Calculations with mBJ in VASP 6.6.1 were carried out for 9 crystals that contain silicon, and the resulting effective hole mass and effective electron mass are collected in the table. The structures used were not relaxed with the present method but had been relaxed earlier with PBEsol. The mean atomic mass in the table is not a result of the calculations but follows directly from the formula.

| crystal | structure | mean atomic mass (u) | hole mass (mₑ) | electron mass (mₑ) |
|---|---|---|---|---|
| ZnHgSiSe2S2 | P-4 | 74 | 0.6 | 0.28 |
| SnSiO4 | Cmmm | 35 | 1.7 | 0.33 |
| SnSiO4 | I4_1md | 35 | 1.7 | 0.35 |
| Si5GeN8 | Pm | 23 | 1.5 | 0.47 |
| Hf2SiGeO8 | Immm | 49 | 2.0 | 0.49 |
| HfZnSi2O7 | C2 | 37 | 2.2 | 0.68 |
| SiGeO4 | P2_1 | 27 | 3.8 | 0.73 |
| Si3GeO8 | C2 | 24 | 3.5 | 0.84 |
| ScTaSi2O8 | I-4m2 | 34 | 2.8 | 2.83 |

Of all entries, ScTaSi2O8 has the largest effective electron mass, at 2.83 mₑ, while ZnHgSiSe2S2 has the smallest effective electron mass, at 0.28 mₑ. On the whole, effective hole mass increases along with effective electron mass: where the effective electron mass is larger, the effective hole mass is usually larger too. An exception is found for ScTaSi2O8 and SiGeO4: ScTaSi2O8 has the larger effective electron mass of the two (2.83 mₑ against 0.73 mₑ), yet its effective hole mass is smaller (2.8 mₑ against 3.8 mₑ).